## Crystals of space group Imm2: band gaps

The rows hold 8 crystals of space group Imm2. Their band gaps are calculated values, obtained with LDA in VASP. r2SCAN was used for the relaxation that preceded these calculations. The mean atomic mass was not computed. It is read off the chemical formula.

```
crystal,mean atomic mass (u),band gap (eV)
Ti2SiGeO8,27.0,1.3
Zr2SiGeO8,34.3,2.3
Si2Ge,42.9,0.4
Hf2SiGeO8,48.8,2.4
Zr2NbCN2,52.6,0.0
Zr3HfNbN5,61.5,0.0
Ge5C,62.5,0.0
In2GeTe2S2,88.8,0.0
```

- Replacing one element by the next in its group gives Ti2SiGeO8 1.3 eV, Zr2SiGeO8 2.3 eV, Hf2SiGeO8 2.4 eV. The band gap increases each time.
- Sort the rows by mean atomic mass, and the band gap mostly falls.
- One exception is Hf2SiGeO8. Its mean atomic mass is higher than that of Ti2SiGeO8, 48.8 u against 27.0 u. Yet its band gap is larger, 2.4 eV against 1.3 eV.
- Split the table. The 3 crystals that contain oxygen average 2.0 eV in band gap, the remaining ones 0.1 eV.